For 10 indium-doped crystals, we calculated the substitution energy, change in volume per atom and density of states near the Fermi level with HSE06, using the unnamed plane-wave code. The results are collected in the table below.

| crystal | crystal structure | defect | substitution energy (eV) | change in volume (%) | DOS within 0.4 eV of the Fermi level (states/eV per atom) |
|---|---|---|---|---|---|
| CoPtO2 | R-3m | In-doped, cell of 28 atoms | 1.35 | 4.3 | 0.09 |
| RuSi | CsCl type | In-doped, cell of 32 atoms | 2.08 | 2.0 | 0.10 |
| AgAu3 | I4/mmm | In-doped, cell of 32 atoms | -0.55 | 0.6 | 0.24 |
| AlCo | CsCl type | In-doped, cell of 32 atoms | 2.46 | 2.2 | 0.25 |
| TaGe2 | P6_222 | In-doped, cell of 27 atoms | 0.86 | 1.5 | 0.26 |
| MoP | WC type | In-doped, cell of 36 atoms | 4.55 | 2.1 | 0.29 |
| MgGa3Ni4 | R-3m | In-doped, cell of 32 atoms | 0.80 | 1.7 | 0.30 |
| Hf2Ge | I4/mcm | In-doped, cell of 24 atoms | 2.11 | 2.0 | 0.34 |
| ScS | rock salt | In-doped, cell of 54 atoms | 3.77 | 2.0 | 0.36 |
| CaNiGe | P4/nmm | In-doped, cell of 24 atoms | 0.44 | 2.5 | 0.42 |

The values of the density of states near the Fermi level span a range between In-doped CoPtO2, at 0.09 states/eV per atom, and In-doped CaNiGe, at 0.42 states/eV per atom. The substitution energy does not follow the density of states near the Fermi level in any evident way here. Each defect is neutral, and its energy is defined for atoms exchanged with the pure elements.